**Films that contain silver and their calculated ionisation energy, surface energy and electron affinity**

Using GPAW with PBEsol, the ionisation energy, surface energy and electron affinity were calculated for 6 films that contain silver, and the results are collected below.

| crystal | crystal structure | film | ionisation energy (eV) | surface energy (J/m²) | electron affinity (eV) |
|---|---|---|---|---|---|
| AlAgO2(11-20) | R-3m | 4.3 Å | 5.20 | 1.5 | 3.7 |
| Ag2O3(010) | Fdd2 | 6.4 Å | 6.62 | 1.1 | 6.5 |
| AlAgS2(110) | I-42d | 6.0 Å | 6.11 | 0.5 | 4.3 |
| LiAgSe(100) | P2_1 | 4.1 Å | 4.02 | 0.4 | 2.7 |
| Ag3PS4(100) | Pmn2_1 | 11.3 Å | 5.60 | 0.3 | 3.9 |
| AgI(110) | rock salt | 10.6 Å | 5.08 | 0.3 | 4.7 |

Electron affinity and ionisation energy broadly go together in this set, with a larger electron affinity usually matched by a higher ionisation energy. AgI(110) and Ag3PS4(100) run against this tendency. The electron affinity of AgI(110) is larger (4.7 eV against 3.9 eV), yet its ionisation energy is lower (5.08 eV against 5.60 eV).